**Mean nearest-neighbour distance and Young's modulus of crystals of space group Cm that contain nitrogen**

The table below lists the mean nearest-neighbour distance and Young's modulus of 12 crystals of space group Cm that contain nitrogen, all calculated with PET-OMat-S in UPET 0.3.1. Some of the crystals in this list exist only on paper, and calculations of this kind do not reveal which of them can be made.

```
crystal,mean nearest-neighbour distance (Å),Young's modulus (GPa)
Al5In3Sb4P2N2,2.294,59.78
YAlGaN3,1.980,188.65
Hf2TaNb2CN4,2.182,313.01
YScGaN3,2.154,161.56
Al7InP4N4,2.053,152.32
TaMo5N6,2.178,400.50
SiGeSn2N4,1.907,194.41
ZrHfMo2N4,2.183,381.37
Al3Ga2In3P3N5,2.080,138.64
YSc2AlN4,2.154,277.10
SiGe2Sn3N8,1.981,302.06
Sc3AlGaN5,2.132,269.93
```

As far as this table goes, Young's modulus and mean nearest-neighbour distance appear unrelated. Those that contain indium, 3 in all, reach a mean Young's modulus of 116.91 GPa, while the remaining crystals average 276.51 GPa.